The table below collects the substitution energy, change in volume per atom and distance to the site's neighbours of 10 point defects in crystals that contain tungsten, all of which were calculated with SevenNet-0+D3(BJ) in SevenNet.

| crystal | crystal structure | defect | substitution energy (eV) | change in volume (%) | mean distance to neighbours (Å) |
|---|---|---|---|---|---|
| WMoTe2SeS | Cm | Sn-doped, cell of 24 atoms | 1.49 | 2.030 | 2.83 |
| WMoTe2S2 | P3m1 | Bi-doped, cell of 36 atoms | 0.76 | 0.413 | 2.78 |
| W4Se5S3 | Cm | Bi-doped, cell of 24 atoms | 2.03 | 3.160 | 2.74 |
| WMo3Se8 | P-6m2 | Ta-doped, cell of 36 atoms | −0.28 | 0.138 | 2.57 |
| WMoSi4 | P2 | V-doped, cell of 36 atoms | −0.32 | −0.520 | 2.56 |
| WTeSe | P6_3mc | As-doped, cell of 24 atoms | 0.81 | 0.021 | 2.55 |
| WSeS | P3m1 | Cl-doped, cell of 36 atoms | −0.05 | −0.237 | 2.54 |
| W3MoS8 | Pmm2 | P-doped, cell of 24 atoms | 1.03 | −0.312 | 2.44 |
| WMoSe4 | P-6m2 | P-doped, −1.6% biaxial strain in the (0001) plane, cell of 24 atoms | 0.51 | −0.151 | 2.43 |
| WMoS4 | P-6m2 | Fe-doped, cell of 24 atoms | 2.53 | 1.336 | 2.33 |

- The highest substitution energy in the table is found for Fe-doped WMoS4, namely 2.53 eV, and the lowest for V-doped WMoSi4, namely −0.32 eV.
- In most cases, a crystal whose change in volume per atom is larger than that of another also has the higher substitution energy of the two, though some pairs depart from this pattern.
- An exception can be seen in Ta-doped WMo3Se8 compared with P-doped W3MoS8, since Ta-doped WMo3Se8 has a larger change in volume per atom (0.138 % as opposed to −0.312 %) but a lower substitution energy (−0.28 eV as opposed to 1.03 eV).
- The mean substitution energy is 1.30 eV among the 6 crystals that contain sulfur and 0.18 eV among those that do not.

The defects considered here are neutral, and their energies refer to atoms exchanged with the pure elements.